For 10 crystals that contain phosphorus, the minimum direct gaps listed in the table are results of calculations carried out with VASP at the HSE06 level. All crystals were first relaxed at the PBEsol level, and these structures were then used throughout. Unlike the other entries, the mean atomic mass is taken from the formula rather than from the calculations.

```
crystal             mean atomic mass (u)  minimum direct gap (eV)
NbPO5 (P4/nmm)                      29.1                    5.237
Al6AsP5 (Pm)                        32.6                    2.167
Al3In2As3P2 (R3m)                   59.7                    1.767
P2S5 (Fdd2)                         31.7                    2.585
Zn3P2 (P4_2/nmc)                    51.6                    1.159
Si2P2S (Cmc2_1)                     30.0                    2.167
CsInP2S6 (Imm2)                     50.2                    2.449
Ga2InP3 (P3m1)                      57.9                    1.926
In3AuP2Te2 (P-4m2)                 107.3                    0.254
Li3P (P6_3/mmc)                     12.9                    2.891
```

The minimum direct gap spans the range from 0.254 eV for In3AuP2Te2 to 5.237 eV for NbPO5. The data suggest that the mean atomic mass is generally lower in crystals whose minimum direct gap is larger. One pair that goes against it is CsInP2S6 and Si2P2S. Although CsInP2S6 has the larger minimum direct gap, 2.449 eV compared with 2.167 eV, its mean atomic mass of 50.2 u is higher than the 30.0 u of Si2P2S.